The volume per atom, minimum direct gap, formation energy and density of 13 crystals that contain silicon appear in the table that follows. They come from calculations with vdW-DF-cx, carried out in SIESTA.

```json
[
  {"crystal": "Ba3SiSe", "structure": "P3m1", "volume per atom (Å³)": 37.8, "minimum direct gap (eV)": 0.5, "formation energy (eV/atom)": -0.9497, "density (g/cm³)": 4.561},
  {"crystal": "ZrSiC2", "structure": "P6_3mc", "volume per atom (Å³)": 13.4, "minimum direct gap (eV)": 0.9, "formation energy (eV/atom)": -0.0219, "density (g/cm³)": 4.442},
  {"crystal": "ZrSiC2", "structure": "R3m", "volume per atom (Å³)": 13.4, "minimum direct gap (eV)": 1.0, "formation energy (eV/atom)": -0.0189, "density (g/cm³)": 4.432},
  {"crystal": "VCoSi", "structure": "half-Heusler", "volume per atom (Å³)": 13.1, "minimum direct gap (eV)": 1.1, "formation energy (eV/atom)": -0.5752, "density (g/cm³)": 5.832},
  {"crystal": "BaAlSiH", "structure": "P3m1", "volume per atom (Å³)": 20.7, "minimum direct gap (eV)": 1.2, "formation energy (eV/atom)": -0.5845, "density (g/cm³)": 3.871},
  {"crystal": "HfSiC2", "structure": "R3m", "volume per atom (Å³)": 13.2, "minimum direct gap (eV)": 1.2, "formation energy (eV/atom)": -0.0651, "density (g/cm³)": 7.230},
  {"crystal": "MgSiAs2", "structure": "Pna2_1", "volume per atom (Å³)": 24.1, "minimum direct gap (eV)": 1.6, "formation energy (eV/atom)": -0.2940, "density (g/cm³)": 3.490},
  {"crystal": "TiPtSi", "structure": "half-Heusler", "volume per atom (Å³)": 16.9, "minimum direct gap (eV)": 1.8, "formation energy (eV/atom)": -0.9349, "density (g/cm³)": 8.897},
  {"crystal": "HfZn4Si2GeN8", "structure": "P1", "volume per atom (Å³)": 11.4, "minimum direct gap (eV)": 2.9, "formation energy (eV/atom)": -0.9699, "density (g/cm³)": 6.179},
  {"crystal": "Si3N4", "structure": "I-43d", "volume per atom (Å³)": 9.8, "minimum direct gap (eV)": 4.1, "formation energy (eV/atom)": -1.2657, "density (g/cm³)": 3.408},
  {"crystal": "MgSiN2", "structure": "Pna2_1", "volume per atom (Å³)": 10.9, "minimum direct gap (eV)": 4.5, "formation energy (eV/atom)": -1.4570, "density (g/cm³)": 3.064},
  {"crystal": "LuScSi2O7", "structure": "C2", "volume per atom (Å³)": 12.0, "minimum direct gap (eV)": 4.8, "formation energy (eV/atom)": -3.2905, "density (g/cm³)": 4.883},
  {"crystal": "SiO2", "structure": "P6_222", "volume per atom (Å³)": 13.9, "minimum direct gap (eV)": 5.7, "formation energy (eV/atom)": -2.6716, "density (g/cm³)": 2.397}
]
```

The highest formation energy in the table belongs to ZrSiC2 (R3m), at -0.0189 eV/atom, and the lowest to LuScSi2O7, at -3.2905 eV/atom. As a general tendency, where the minimum direct gap is larger, the formation energy is lower.

Compare HfSiC2 with Ba3SiSe. The minimum direct gap of HfSiC2 is larger (1.2 eV against 0.5 eV), while its formation energy is higher (-0.0651 eV/atom against -0.9497 eV/atom). Averaged over the 3 crystals that contain carbon, the formation energy comes to -0.0353 eV/atom, compared with -1.2993 eV/atom for the rest.